Below are the shear modulus, maximum zone-centre phonon frequency without LO shift and volume per atom of 8 crystals that contain arsenic. All values were calculated at the MACE-MPA-0 level with MACE 0.3.16.

| crystal | shear modulus (GPa) | max. phonon at Γ, no LO shift (cm⁻¹) | volume per atom (Å³) |
|---|---|---|---|
| Rb2Ca2SbAs (P4mm) | 11.0 | 188.6 | 37.4 |
| RbMg2AsSe (I-4m2) | 6.3 | 292.5 | 32.6 |
| Al5GaAs5P (Cm) | 36.5 | 389.3 | 22.9 |
| ScGaInAs3 (I4mm) | 31.0 | 239.2 | 22.6 |
| Ga5As3P2 (Cm) | 39.0 | 345.1 | 22.5 |
| Al3In3As4N2 (P3m1) | 19.4 | 618.0 | 21.5 |
| Al2Ga3InAs3N3 (P31m) | 35.5 | 475.8 | 17.1 |
| CrW2As2C (Amm2) | 48.8 | 398.2 | 14.0 |

Crystals with a larger volume per atom tend to have a lower shear modulus, although the trend is not strict. Compare Al5GaAs5P with Al3In3As4N2. The volume per atom is 22.9 Å³ for Al5GaAs5P and 21.5 Å³ for Al3In3As4N2, so it is larger for Al5GaAs5P, yet the shear modulus of Al5GaAs5P, 36.5 GPa, is higher than the 19.4 GPa of Al3In3As4N2. Ga5As3P2 and Al2Ga3InAs3N3 do not follow the tendency either. For Ga5As3P2 the volume per atom is larger (22.5 Å³, as opposed to 17.1 Å³ for Al2Ga3InAs3N3), whereas its shear modulus is higher, 39.0 GPa compared with 35.5 GPa.